Table of density and volume per atom for crystals of space group Pmm2

The table lists the density and volume per atom of 6 crystals of space group Pmm2, calculated with PET-MAD-S 1.6 in UPET. The listed mean atomic mass derives from composition alone, not from the calculations.

```json
[
  {"crystal": "ZnSiSbP", "density (g/cm³)": 4.469, "volume per atom (Å³)": 22.87, "mean atomic mass (u)": 61.55},
  {"crystal": "Al5InP6", "density (g/cm³)": 2.829, "volume per atom (Å³)": 21.31, "mean atomic mass (u)": 36.30},
  {"crystal": "Y2ScZn8In", "density (g/cm³)": 6.428, "volume per atom (Å³)": 18.53, "mean atomic mass (u)": 71.72},
  {"crystal": "GaBSbN", "density (g/cm³)": 5.098, "volume per atom (Å³)": 17.61, "mean atomic mass (u)": 54.08},
  {"crystal": "CuRuWMo", "density (g/cm³)": 13.026, "volume per atom (Å³)": 14.16, "mean atomic mass (u)": 111.10},
  {"crystal": "ZrWO5", "density (g/cm³)": 6.311, "volume per atom (Å³)": 13.35, "mean atomic mass (u)": 50.72}
]
```

A higher density mostly goes with a higher mean atomic mass, though not in every case. Exceptions exist. One is ZrWO5, whose density of 6.311 g/cm³ is higher than the 4.469 g/cm³ of ZnSiSbP, while its mean atomic mass of 50.72 u is lower than the 61.55 u of ZnSiSbP. Although the atoms of ZnSiSbP are heavier, its density is below that of ZrWO5. Its volume per atom of 22.87 Å³, compared with 13.35 Å³ for ZrWO5, accounts for this. CuRuWMo has the highest density (13.026 g/cm³) and Al5InP6 the lowest density (2.829 g/cm³).